# Estimated Vickers hardness and elastic constant C11 of crystals that contain gallium

The following table reports the estimated Vickers hardness and elastic constant C11 of 11 crystals that contain gallium. All values were computed at the PBEsol level with the unnamed code.

| crystal | estimated Vickers hardness (GPa) | C11 (GPa) |
|---|---|---|
| Ga3AlN4 (P3m1) | 16.55 | 352.74 |
| Ga2InAsN2 (P3m1) | 6.86 | 170.38 |
| Al2GaAs2P (P3m1) | 6.47 | 141.71 |
| Ga4BSb2As3 (R3m) | 6.15 | 123.98 |
| GaInAsP (P-4m2) | 5.50 | 123.72 |
| GaInAsP (R3m) | 5.26 | 113.82 |
| AlGa2In2As5 (R3m) | 5.03 | 111.69 |
| GaAs (zinc blende) | 6.53 | 109.53 |
| GaIn3As4 (P3m1) | 4.16 | 95.73 |
| GaInSb2 (P3m1) | 3.52 | 78.04 |
| GaIn6Sb7 (R3m) | 3.23 | 75.63 |

The estimated Vickers hardness ranges from 3.23 GPa for GaIn6Sb7 to 16.55 GPa for Ga3AlN4. There is a tendency for the estimated Vickers hardness to increase along with the elastic constant C11: crystals with a higher elastic constant C11 mostly have a higher estimated Vickers hardness. An exception is GaInAsP (P-4m2): its elastic constant C11 (123.72 GPa) is higher than that of GaAs (109.53 GPa), yet its estimated Vickers hardness (5.50 GPa) is lower than that of GaAs (6.53 GPa). The mean estimated Vickers hardness is 9.35 GPa for the 3 crystals that contain aluminium and 5.15 GPa for the rest of the set.